**Density and volume per atom of crystals of two elements**

For 8 crystals of two elements, we calculated the density and volume per atom with WC, using ABINIT. The results are collected in the table below.

| crystal | density (g/cm³) | volume per atom (Å³) |
|---|---|---|
| IrRu (R-3m) | 17.622 | 13.8 |
| SnC (zinc blende) | 6.787 | 16.0 |
| NaO (P4_2/mnm) | 2.094 | 15.5 |
| YHg (CsCl type) | 9.740 | 24.7 |
| Si5Sn (P3m1) | 3.236 | 22.2 |
| GaN (wurtzite) | 6.092 | 11.4 |
| YC6 (Pm-3m) | 4.227 | 9.0 |
| ZrS2 (fluorite) | 4.340 | 19.8 |

Of all entries, IrRu shows the highest density and NaO the lowest, at 17.622 g/cm³ and 2.094 g/cm³ respectively. For these crystals, knowing the density says little about the volume per atom. Density follows directly from two quantities, the mean atomic mass and the volume per atom, as their ratio. If the mass is given in u and the volume in Å³, a factor of 1.6605 converts the result to g/cm³.